Survey of lattice parameter a and lattice parameter b across crystals of space group Pnma that contain nickel

Below are 6 crystals of space group Pnma that contain nickel. For each, the lattice parameter a and lattice parameter b were calculated with PBE, using SIESTA.

| crystal | a (Å) | b (Å) |
|---|---|---|
| Ni2Si | 4.97 | 3.754 |
| Ni2Ge | 5.15 | 3.874 |
| NiGe | 5.44 | 3.476 |
| YNi | 7.11 | 4.124 |
| NiSi | 5.16 | 3.391 |
| CoNiSi | 4.94 | 3.734 |

The table gives no sign of a clear link between the lattice parameter a and the lattice parameter b. The 3 crystals that contain silicon have a mean lattice parameter a of 5.02 Å. For the others, the mean is 5.90 Å.